## Density of states near the Fermi level, mean nearest-neighbour distance and work function across a set of films with (010) faces

Using optB88-vdW in SIESTA 5.4.2, density of states near the Fermi level, mean nearest-neighbour distance and work function were calculated for 10 films with (010) faces, and the table gives the results.

| crystal | crystal structure | film | DOS within 0.2 eV of the Fermi level (states/eV per atom) | mean nearest-neighbour distance (Å) | work function (eV) |
|---|---|---|---|---|---|
| La2AuPt(010) | Amm2 | 7.9 Å | 0.76 | 2.962 | 2.508 |
| CdAg2(010) | Immm | 8.3 Å | 0.37 | 2.945 | 4.070 |
| In2Pd(010) | I4/mmm | 3.7 Å | 0.59 | 2.810 | 3.675 |
| NiCu3Ag2(010) | – | 11 Å, Ag at the surface | 0.40 | 2.572 | 4.390 |
| NiCu5(010) | – | 11 Å, Cu at the surface | 0.39 | 2.504 | 4.646 |
| TiMoSi2(010) | P2_1/m | 9.9 Å | 0.68 | 2.482 | 4.479 |
| Ni2SiGe(010) | Pmn2_1 | 10.7 Å | 0.47 | 2.348 | 4.654 |
| Ni2PdIrSi4(010) | – | 12 Å, Ir at the surface | 0.43 | 2.331 | 4.452 |
| Ni2PdRuSi4(010) | – | 12 Å, Ru at the surface | 0.39 | 2.327 | 4.178 |
| BaN2(010) | C2/c | 4.4 Å | 0.64 | 1.754 | 1.500 |

- With 2.962 Å, La2AuPt(010) has the largest mean nearest-neighbour distance in the table, while BaN2(010) has the smallest, 1.754 Å.
- No clear link between the mean nearest-neighbour distance and the work function can be seen here.
- With a mean nearest-neighbour distance of 2.962 Å and 2.945 Å, La2AuPt(010) and CdAg2(010) are close, but their work function differs clearly, 2.508 eV against 4.070 eV.